Volume per atom and effective electron mass of crystals of space group C2 that contain nitrogen

The table below lists the volume per atom and effective electron mass of 8 crystals of space group C2 that contain nitrogen, all calculated with PBE in GPAW.

```
crystal      volume per atom (Å³)  electron mass (mₑ)
Si3Ge2SnN8                  11.33                0.29
Al4N3F3                      9.98                0.34
Si3Ge3N8                    10.76                0.35
YSc2AlIn2N6                 12.05                0.50
Zr3SiGe2N8                  12.79                0.60
Zr3Si2GeN8                  12.38                0.71
Zr3Si3N8                    12.07                0.72
Zr3Ge3N8                    13.04                0.75
```

As a rule of thumb for this table, a larger effective electron mass goes along with a larger volume per atom, though not in every case. Zr3Si3N8 and Zr3SiGe2N8 break the pattern: Zr3Si3N8 has the larger effective electron mass of the two (0.72 mₑ versus 0.60 mₑ), and still its volume per atom (12.07 Å³) is smaller than that of Zr3SiGe2N8 (12.79 Å³).